**Calculated maximum atomic spin moment and maximum gap near the Fermi level of chlorine vacancies**

The following table contains calculated values of maximum atomic spin moment and maximum gap near the Fermi level for 20 chlorine vacancies. The calculations were carried out in VASP 6.6.1 with PBEsol.

```
crystal     crystal structure                                                                defect  max. spin moment of an atom (μB)  max. gap near the Fermi level (eV)
Li3ClO                  Pm-3m                                          Cl vacancy, cell of 39 atoms                              0.01                                 2.4
Rb2PtCl6                Fm-3m                                          Cl vacancy, cell of 35 atoms                              0.47                                 0.6
CsMnCl3                   R3m                            Cl vacancy (site 1 of 3), cell of 29 atoms                              4.33                                 1.1
Ca2AsCl                  P3m1                                          Cl vacancy, cell of 35 atoms                              0.03                                 0.7
NaClO4                   Cmcm                                          Cl vacancy, cell of 35 atoms                              0.66                                 2.3
LiCl                     R-3m   Cl vacancy, +1% biaxial strain in the (111) plane, cell of 31 atoms                              0.01                                 4.0
Cs2AgSbCl6              Fm-3m                                          Cl vacancy, cell of 29 atoms                              0.28                                 0.7
RbCl                rock salt                                          Cl vacancy, cell of 31 atoms                              0.01                                 4.1
K2BrCl                   R-3m                                          Cl vacancy, cell of 27 atoms                              0.01                                 3.6
PbClF                    Pmmn   Cl vacancy, −2% biaxial strain in the (100) plane, cell of 23 atoms                              0.06                                 3.0
Na6BrCl5                 C2/m                            Cl vacancy (site 1 of 3), cell of 35 atoms                              0.01                                 3.4
CsCl                rock salt                                          Cl vacancy, cell of 31 atoms                              0.01                                 4.1
BaCl2                    Pnma                            Cl vacancy (3-fold site), cell of 23 atoms                              0.02                                 4.0
Sr2NCl                   R-3m  Cl vacancy, +1% biaxial strain in the (0001) plane, cell of 27 atoms                              0.02                                 0.6
NaLiCl2                P4/mmm                  Cl vacancy (next to 4 Li and 2 Na), cell of 31 atoms                              0.02                                 4.0
K2PtCl6                 Fm-3m                                          Cl vacancy, cell of 35 atoms                              0.47                                 0.5
CsKCl2                   Cmcm                            Cl vacancy (7-fold site), cell of 31 atoms                              0.02                                 4.0
Cs2SnCl6                Fm-3m                                          Cl vacancy, cell of 35 atoms                              0.29                                 1.8
K2PdCl4                P4/mmm                                          Cl vacancy, cell of 27 atoms                              0.58                                 1.6
K5ICl4                   R-3m                            Cl vacancy (site 1 of 2), cell of 29 atoms                              0.01                                 2.5
```

A larger maximum gap near the Fermi level mostly goes with a smaller maximum atomic spin moment in this table, but not in every case. An exception to this tendency is formed by the Cl vacancy in NaClO4 and the Cl vacancy in Sr2NCl. The maximum gap near the Fermi level of the Cl vacancy in NaClO4 is larger (2.3 eV against 0.6 eV), yet its maximum atomic spin moment (0.66 μB) is larger than that of the Cl vacancy in Sr2NCl (0.02 μB).